# Crystals that contain nickel: calculated volume per atom and Debye temperature

We calculated the volume per atom and Debye temperature of 11 crystals that contain nickel with PET-OMat-S in UPET 0.3.1. The results are collected in the table.

<table>
<tr><th>crystal</th><th>volume per atom (Å³)</th><th>elastic Debye temperature (K)</th></tr>
<tr><td>AlIn3Co2Ni2 (I4mm)</td><td>14.6</td><td>279</td></tr>
<tr><td>FeCo2Ni (Pmmm)</td><td>11.0</td><td>427</td></tr>
<tr><td>LaYNi2C4 (Pmm2)</td><td>13.1</td><td>483</td></tr>
<tr><td>Al3Fe4Ni (Cmmm)</td><td>11.6</td><td>419</td></tr>
<tr><td>Na4NiPdAs4 (C2/m)</td><td>22.2</td><td>218</td></tr>
<tr><td>MnFeNi6 (Fm-3m)</td><td>11.2</td><td>487</td></tr>
<tr><td>Fe2Ni4PdPt (Pmmm)</td><td>12.4</td><td>396</td></tr>
<tr><td>NiCu2Pt (C2/m)</td><td>12.6</td><td>334</td></tr>
<tr><td>Co2NiAuSn4 (P2/m)</td><td>18.7</td><td>253</td></tr>
<tr><td>Mn2NiAu (P4/mmm)</td><td>14.3</td><td>292</td></tr>
<tr><td>Al5NiPt (R3m)</td><td>14.9</td><td>313</td></tr>
</table>

The Debye temperature and the volume per atom tend to run in opposite directions: a higher Debye temperature usually comes with a smaller volume per atom. LaYNi2C4 and Al3Fe4Ni run against this tendency. The Debye temperature is 483 K for LaYNi2C4 and 419 K for Al3Fe4Ni, but the volume per atom of LaYNi2C4, 13.1 Å³, is larger than that of Al3Fe4Ni, 11.6 Å³. Crystals that contain iron, 4 in this table, reach a mean Debye temperature of 432 K. The remaining crystals have a mean of 310 K.